Results for crystals that contain germanium: density of states near the Fermi level and maximum zone-centre phonon frequency without LO shift

The density of states near the Fermi level and maximum zone-centre phonon frequency without LO shift of 8 crystals that contain germanium were computed at the PBEsol level with the unnamed code. The table below gives the results.

```
crystal     structure  DOS within 0.2 eV of the Fermi level (states/eV per atom)  max. phonon at Γ, no LO shift (cm⁻¹)
GeSn             C2/m                                                       0.45                                   163
SrAuGe3          I4mm                                                       0.25                                   220
MgGeSe3           R-3                                                       0.11                                   261
ScZrGa2Ge2       Amm2                                                       0.38                                   281
MgMnGe         P4/nmm                                                       0.55                                   296
WSiGe            I4mm                                                       0.16                                   370
TiVSiGe            Pm                                                       0.66                                   382
Si2Ge2SnC       I-4m2                                                       0.32                                   513
```

Sorting by the density of states near the Fermi level did not bring the maximum zone-centre phonon frequency without LO shift into any clear order here. Across the table, the density of states near the Fermi level ranged from 0.11 states/eV per atom for MgGeSe3 to 0.66 states/eV per atom for TiVSiGe.